The table below holds 8 crystals that contain germanium. Its columns give the minimum direct gap and volume per atom. The values come from calculations with PBEsol in the unnamed code. Unlike the other columns, the mean atomic mass is not computed. It is taken from the formula.

| crystal | mean atomic mass (u) | minimum direct gap (eV) | volume per atom (Å³) |
|---|---|---|---|
| Ca2GeO4 (P6_3mc) | 31 | 2.897 | 14.704 |
| TiSi4GeN8 (Pm) | 25 | 2.222 | 11.298 |
| ZrTiGe2O6 (Pmm2) | 38 | 2.089 | 13.081 |
| HfGe3O8 (Immm) | 44 | 1.592 | 10.261 |
| GeSe2 (C222_1) | 77 | 1.093 | 29.674 |
| ZnGePbSe4 (I-4) | 94 | 1.059 | 28.849 |
| Si2Ge (C2/m) | 43 | 0.442 | 20.848 |
| Si7Ge5 (Cm) | 47 | 0.375 | 21.032 |

- The volume per atom and the mean atomic mass tend to go together. A larger volume per atom mostly comes with a higher mean atomic mass.
- One exception is Ca2GeO4 against HfGe3O8. Ca2GeO4 has the larger volume per atom (14.704 Å³ against 10.261 Å³). Yet its mean atomic mass is lower: 31 u against 44 u.
- GeSe2 has the largest volume per atom here, 29.674 Å³. HfGe3O8 has the smallest, 10.261 Å³.
- The 3 crystals that contain oxygen have a mean volume per atom of 12.682 Å³. The others have a mean of 22.340 Å³.